# Worked example with point defects in crystals that contain sulfur: substitution energy and maximum gap near the Fermi level

Below you will find 7 point defects in crystals that contain sulfur. Their substitution energy and maximum gap near the Fermi level were calculated with HSE06+D3(BJ), and the unnamed code was the program used.

\begin{tabular}{lrrrr}
\hline
crystal & crystal structure & defect & substitution energy (eV) & max. gap near the Fermi level (eV) \\
\hline
SnS2 & P6\_3mc & Te-doped, cell of 54 atoms & 2.05 & 1.469 \\
GeS2 & P4\_2/nmc & Te-doped, cell of 24 atoms & 1.11 & 1.325 \\
Zn2In2S5 & R3m & Cd-doped, cell of 36 atoms & 0.43 & 1.208 \\
NbS3 & P-1 & Ta-doped, cell of 32 atoms & 0.14 & 0.964 \\
Hf2PtS6 & P-3m1 & I-doped, cell of 36 atoms & 1.08 & 0.893 \\
HfS3 & P2\_1/m & Sb-doped, cell of 32 atoms & 4.11 & 0.553 \\
TiS2 & CdI2 type & Se-doped, cell of 27 atoms & 0.49 & 0.383 \\
\hline
\end{tabular}

A quick scan shows that the maximum gap near the Fermi level ranges from 0.383 eV for Se-doped TiS2 up to 1.469 eV for Te-doped SnS2. It is worth checking whether substitution energy and maximum gap near the Fermi level are related. For these crystals, no clear link can be seen.

Keep in mind that the defects are neutral and that their energies are given for exchange of atoms with the pure elements.